This table holds c-axis product of resistivity and mean free path, formation energy and mean nearest-neighbour distance of 6 crystals that contain lead, all worked out by calculation in VASP with PBE.

| crystal | c-axis product of resistivity and mean free path (×10⁻¹⁶ Ω m²) | formation energy (eV/atom) | mean nearest-neighbour distance (Å) |
|---|---|---|---|
| LaSn2Pb (P4/mmm) | 10.6 | −0.5276 | 3.44 |
| LuPb2 (I4/mmm) | 10.7 | −0.1255 | 3.31 |
| LaSnPb2 (P4/mmm) | 10.8 | −0.4871 | 3.48 |
| YGe2Pb2 (P-3m1) | 21.8 | −0.2676 | 2.89 |
| LaIrPb3 (I4mm) | 30.2 | −0.1989 | 2.85 |
| LaAl2Pb2 (P-3m1) | 33.8 | −0.1156 | 2.98 |

As a rule, though with exceptions, a crystal with a higher formation energy here also has a larger c-axis product of resistivity and mean free path. LuPb2 goes against this. Its formation energy is higher than that of YGe2Pb2 (−0.1255 eV/atom against −0.2676 eV/atom), yet its c-axis product of resistivity and mean free path is smaller (10.7 ×10⁻¹⁶ Ω m² against 21.8 ×10⁻¹⁶ Ω m²). The c-axis product of resistivity and mean free path ranges from 10.6 ×10⁻¹⁶ Ω m² for LaSn2Pb to 33.8 ×10⁻¹⁶ Ω m² for LaAl2Pb2.